# A computational survey of Poisson's ratio, elastic constant C13, heat capacity at 300 K and entropy at 298 K in crystals that contain tantalum

The following table summarizes calculated Poisson's ratio, elastic constant C13, heat capacity at 300 K and entropy at 298 K for 13 crystals that contain tantalum. The calculations employed PET-OMAD-S as implemented in UPET 0.3.1.

```
crystal  structure  Poisson's ratio  C13 (GPa)  isobaric heat capacity at 300 K (J/(K·mol of atoms))  entropy at 298 K (J/(K·mol of atoms))
Ta3Ga2      P4/mbm           0.2657     128.07                                                  23.7                                  33.63
TaMo2       I4/mmm           0.3407     162.36                                                  23.6                                  30.81
Ta2Si       I4/mcm           0.2953     142.46                                                  22.9                                  31.47
TaSiGe      P4/nmm           0.2601     101.94                                                  22.8                                  28.33
TaSiAs      P4/nmm           0.2557     104.55                                                  22.7                                  27.23
TaSi2       P6_222           0.2130     102.71                                                  22.1                                  23.93
TaP        WC type           0.2611     167.50                                                  21.9                                  25.10
TaWN        P4/nmm           0.2832     190.26                                                  20.8                                  24.28
TaRuN       P4/nmm           0.2819     190.89                                                  20.7                                  25.11
HfTaC2       P-3m1           0.2540     154.85                                                  19.8                                  22.03
LiTaO3         R3c           0.2169      83.38                                                  19.3                                  18.46
TaNbC2        R-3m           0.2874     220.17                                                  18.9                                  21.97
HfTa2C3     I4/mmm           0.2567     105.15                                                  18.7                                  21.64
```

The elastic constant C13 generally follows the Poisson's ratio, being higher in crystals whose Poisson's ratio is higher. This tendency is not without exceptions. Although TaMo2 has the higher Poisson's ratio (0.3407 against 0.2819 for TaRuN), its elastic constant C13 of 162.36 GPa is lower than that of TaRuN, 190.89 GPa. Although TaP and HfTa2C3 have nearly the same Poisson's ratio (0.2611 and 0.2567), their elastic constant C13 differs clearly, at 167.50 GPa and 105.15 GPa. Among the crystals considered, TaMo2 has the highest Poisson's ratio (0.3407), while TaSi2 has the lowest (0.2130).